# Calculated surface energy, density of states near the Fermi level and work function of films with (11-20) faces that contain aluminium

Calculated values of surface energy, density of states near the Fermi level and work function are given below for 13 films with (11-20) faces that contain aluminium. All calculations were performed with PBEsol in GPAW 26.7.0.

```
crystal,crystal structure,film,surface energy (J/m²),DOS within 0.2 eV of the Fermi level (states/eV per atom),work function (eV)
Nb2AlC(11-20),P6_3/mmc,7.7 Å,2.911,0.64,3.61
TiNb4AlC2(11-20),P-6m2,6.1 Å,2.822,0.92,3.53
TiNbAlC(11-20),P-3m1,7.7 Å,2.798,0.66,3.46
AlCoRh(11-20),P3m1,5.4 Å,2.202,1.27,4.53
AlCoNi(11-20),P3m1,3.9 Å,2.149,1.28,4.30
Al2Co(11-20),CdI2 type,6.9 Å,1.778,0.81,4.16
Al4CoRu(11-20),R-3m,8.1 Å,1.666,0.61,4.53
Al3CuPt(11-20),P3m1,8.4 Å,1.368,0.29,4.72
LaYAl6(11-20),P-6m2,16.1 Å,1.296,0.44,3.69
AlInCO(11-20),P3m1,5.1 Å,1.284,0.33,4.33
ScAl2P3(11-20),P-6m2,7.2 Å,1.087,0.30,4.85
Al6Ag(11-20),R-3,11.3 Å,1.066,0.40,4.19
Al2Ga2PdGe(11-20),R3m,4.3 Å,0.949,0.38,4.59
```

Where the surface energy is higher, the density of states near the Fermi level is usually higher too. An exception is seen for Nb2AlC(11-20) and AlCoNi(11-20): Nb2AlC(11-20) has the higher surface energy of the two (2.911 J/m² against 2.149 J/m²), yet its density of states near the Fermi level is lower (0.64 states/eV per atom against 1.28 states/eV per atom).

The mean density of states near the Fermi level is 0.99 states/eV per atom for the 4 crystals that contain cobalt and 0.48 states/eV per atom for all others. Of the listed crystals, AlCoNi(11-20) has the highest density of states near the Fermi level, at 1.28 states/eV per atom, and Al3CuPt(11-20) the lowest, at 0.29 states/eV per atom.